### Crystals that contain oxygen compared by band gaps

Calculations with PBE0 in VASP provide the band gaps of the 21 crystals that contain oxygen shown in the table below. The structures used here are those obtained from a previous relaxation with PBEsol. Of the quantities listed, only the mean atomic mass is independent of the calculations, since it is fixed by the formula. A calculation of this type says nothing about whether a given crystal can be made, and some of those listed here exist only on paper.

```
crystal              structure  mean atomic mass (u)  band gap (eV)
HfSnPb2O6                 P4mm                  80.8            4.2
Zr2TiPb3O9                P3m1                  66.4            4.8
La2O3                    P-3m1                  65.2            6.1
Ba2TiPbO6                 P4mm                  62.6            3.1
PbTiO3                    I4/m                  60.6            4.1
YAgW2O8                   C2/m                  57.7            5.2
MgZn2Cd2HgO6                Cm                  56.4            2.1
NdGaO3                    Pnma                  52.4            6.2
La2YScO6                  P3m1                  50.8            5.6
Ca2Ta2O7                 Fd-3m                  50.4            4.4
LiTaO3                     R3c                  47.2            6.0
SrZrO3        cubic perovskite                  45.4            5.7
Y3GaO6                      R3                  43.2            6.7
MgZnCdO3                  P3m1                  41.7            2.7
Sr2ZrTiO6                Fm-3m                  41.0            4.7
LaPO4                   P6_222                  39.0            7.9
GeO2                  P4_12_12                  34.9            6.1
Zr2TiSiO8                 Cmm2                  32.2            4.5
ZrSiO4                    Pmmm                  30.6            3.9
Mg3ZnO4                   Cmmm                  25.3            6.0
TiSi3O8                  P-43m                  21.7            4.9
```

In these data, knowledge of the band gap gives little indication of the mean atomic mass. The band gap ranges from 2.1 eV for MgZn2Cd2HgO6 to 7.9 eV for LaPO4.